## Computed electron affinity, ionisation energy and minimum direct gap for films with (110) faces

Each row of the table is one of 8 films with (110) faces, and the columns give the electron affinity, ionisation energy and minimum direct gap. These values were obtained by calculation with PBEsol in ABINIT. The structures used here were relaxed beforehand with PBE, another method.

```
crystal         crystal structure                     film  electron affinity (eV)  ionisation energy (eV)  minimum direct gap (eV)
Rb2KCl3(110)                    –   8 Å, Rb at the surface                    1.18                   5.318                      4.1
KCl(110)                        –    8 Å, K at the surface                    1.41                   5.542                      4.1
KNa2Cl3(110)                    –   8 Å, Na at the surface                    2.63                   6.046                      3.4
Si7Te2S12(110)                  –  14 Å, Te at the surface                    4.17                   5.805                      1.7
SiS2(110)                       –   14 Å, S at the surface                    4.34                   6.776                      2.5
GaP(110)              zinc blende                    9.7 Å                    4.39                   5.345                      1.6
BP(110)               zinc blende                    6.4 Å                    5.22                   5.779                      1.5
Hg3TeS2(110)                    –    7 Å, S at the surface                    5.32                   5.639                      0.3
```

As a rough rule, crystals with a larger electron affinity tend to have a smaller minimum direct gap. The trend breaks for SiS2(110) and Si7Te2S12(110): SiS2(110) has a larger electron affinity (4.34 eV, against 4.17 eV for Si7Te2S12(110)), but the minimum direct gap of SiS2(110) is larger, at 2.5 eV against 1.7 eV. For electron affinity, the table runs from 1.18 eV for Rb2KCl3(110) up to 5.32 eV for Hg3TeS2(110). Group the crystals by whether they contain potassium. The 3 that do have a mean electron affinity of 1.74 eV, the others one of 4.69 eV.